A table of crystals of space group R3 with their net spin moment per atom and density

In this exercise we examine 13 crystals of space group R3. The table reports their net spin moment per atom and density, each calculated with PBE as implemented in the unnamed code.

```
crystal        net moment per atom (μB)  density (g/cm³)
Al2FeBiO6                          0.50              6.5
AlFe2BiO6                          0.00              6.5
Ni3SO6                             0.60              5.3
VMn2AlO6                           1.00              4.7
VAlNi2O6                           0.40              5.1
Cu4SiGeSn2O12                      0.20              6.2
LiHf2FeO6                          0.50              7.3
Fe2RuSbO6                          0.10              6.2
VMnCrAlO6                          0.90              4.7
YV3O6                              0.60              5.1
TiCo2SnO6                          0.60              5.7
CoSbO3                             0.00              6.3
CoNi3O6                            0.30              6.1
```

A larger net spin moment per atom is generally accompanied by a lower density in this table. The tendency does not hold in every case. Compare LiHf2FeO6 and Fe2RuSbO6: the former has the larger net spin moment per atom (0.50 μB against 0.10 μB), but its density is higher (7.3 g/cm³ against 6.2 g/cm³). If we separate the 4 crystals that contain vanadium from the rest, we find a mean density of 4.9 g/cm³ for them and of 6.2 g/cm³ for the others.

With PBE, calculated volumes generally exceed measured ones by a small amount, so that densities come out slightly too low.